### Density of states near the Fermi level and maximum atomic spin moment for a set of single layers

The density of states near the Fermi level and maximum atomic spin moment of 6 single layers are listed below. They were computed with the unnamed plane-wave code, using r2SCAN+rVV10. Before these calculations, the structures were relaxed with rVV10.

| crystal | DOS within 0.2 eV of the Fermi level (states/eV per atom) | max. spin moment of an atom (μB) |
|---|---|---|
| NiPS4 | 0.267 | 0.863 |
| CrTe2 | 0.425 | 2.982 |
| TiVP2Te6 | 0.273 | 2.340 |
| Mn2SbPSe6 | 0.250 | 3.977 |
| VNi3Te8 | 0.398 | 1.802 |
| CdFeBr4 | 0.678 | 3.611 |

The density of states near the Fermi level of CdFeBr4 is 0.678 states/eV per atom, the highest in the table. The density of states near the Fermi level of Mn2SbPSe6 is 0.250 states/eV per atom, the lowest. Knowing the density of states near the Fermi level of a crystal here says little about its maximum atomic spin moment.